The following table gives the band gaps of 13 crystals of space group I4/m, as calculated in VASP 6.6.1 with r2SCAN+rVV10. All calculations used structures that had been relaxed beforehand with PBEsol. The mean atomic mass in the table is not a result of the calculations. It follows directly from the formula.

```
crystal,band gap (eV),mean atomic mass (u)
Sr2HfTiO6,3.20,49.8
HfSnPb2O6,2.78,80.8
TiSnPb2O6,2.72,67.7
HfPbO3,2.71,86.7
HfGeO3,2.24,59.8
Sc2ZnGeO6,2.15,32.4
ZnAl2GeO6,1.50,28.8
Sc4InN5,1.32,36.5
BaFe2Se4,0.00,80.7
Ba2CuMoSe6,0.00,90.8
Ba2FeMoSe6,0.00,90.0
Li4NbO4,0.00,20.5
Sr2TiNbO6,0.00,41.2
```

Two crystals with nearly equal mean atomic mass are HfSnPb2O6 (80.8 u) and BaFe2Se4 (80.7 u). Their band gap still differs clearly: 2.78 eV for HfSnPb2O6, 0.00 eV for BaFe2Se4. Knowing the mean atomic mass of a crystal in this table says little about its band gap.